This table gives calculated values, not measured ones: the Poisson's ratio, transverse speed of sound, formation energy and elastic constant C33 of 15 crystals of space group I-42d, obtained with r2SCAN in the unnamed plane-wave code.

| crystal | Poisson's ratio | transverse speed of sound (km/s) | formation energy (eV/atom) | C33 (GPa) |
|---|---|---|---|---|
| CdPbAs2 | 0.3127 | 1.79 | -0.0722 | 66.7 |
| ZnSnP2 | 0.2523 | 3.11 | -0.2741 | 114.4 |
| AlCuSe2 | 0.3089 | 2.57 | -0.7548 | 99.8 |
| ZnGeP2 | 0.2309 | 3.64 | -0.2887 | 135.5 |
| CdGeAs2 | 0.2839 | 2.37 | -0.1553 | 81.6 |
| GaAgSe2 | 0.3642 | 1.75 | -0.5423 | 66.8 |
| Si2PbN4 | 0.2982 | 3.70 | -0.3963 | 195.3 |
| SiO2 | 0.0627 | 3.75 | -3.0209 | 91.8 |
| GaAgTe2 | 0.3289 | 1.75 | -0.3407 | 58.7 |
| ZnGeSb2 | 0.2481 | 2.40 | -0.0518 | 82.6 |
| SnO2 | 0.3087 | 1.25 | -1.4046 | 13.7 |
| InAuTe2 | 0.3504 | 1.52 | -0.2953 | 61.3 |
| CO2 | 0.1664 | 6.53 | -0.9902 | 332.3 |
| InCuSe2 | 0.3312 | 2.02 | -0.5582 | 80.1 |
| CdSiAs2 | 0.2827 | 2.63 | -0.2086 | 88.6 |

CO2 has the highest elastic constant C33 in the table, at 332.3 GPa, and SnO2 the lowest, at 13.7 GPa. A higher transverse speed of sound tends to go with a higher elastic constant C33 in this table. SiO2 departs from this tendency: its transverse speed of sound is higher than that of ZnSnP2 (3.75 km/s against 3.11 km/s), yet its elastic constant C33 is lower (91.8 GPa against 114.4 GPa).